Using LDA in SIESTA 5.4.2, we obtained the band gap and formation energy of 9 crystals of space group Amm2 that contain oxygen. The table shows them.

<table>
<tr><th>crystal</th><th>band gap (eV)</th><th>formation energy (eV/atom)</th></tr>
<tr><td>CdSn3O4</td><td>0.000</td><td>-1.365</td></tr>
<tr><td>KTiSn2O6</td><td>0.000</td><td>-2.072</td></tr>
<tr><td>Mg3CdO4</td><td>1.737</td><td>-2.487</td></tr>
<tr><td>BaSrRu2O6</td><td>0.000</td><td>-2.225</td></tr>
<tr><td>NbWO5</td><td>0.000</td><td>-2.838</td></tr>
<tr><td>Zr3TiO8</td><td>2.697</td><td>-3.869</td></tr>
<tr><td>WMo3O12</td><td>0.000</td><td>-2.299</td></tr>
<tr><td>IrWO5</td><td>0.000</td><td>-1.775</td></tr>
<tr><td>TaNbO5</td><td>1.407</td><td>-3.213</td></tr>
</table>

In most cases, a larger band gap goes with a lower formation energy. Compare Mg3CdO4 with NbWO5. The band gap of Mg3CdO4 is larger, at 1.737 eV against 0.000 eV. But its formation energy is higher, at -2.487 eV/atom against -2.838 eV/atom. The formation energy is highest for CdSn3O4, at -1.365 eV/atom, and lowest for Zr3TiO8, at -3.869 eV/atom.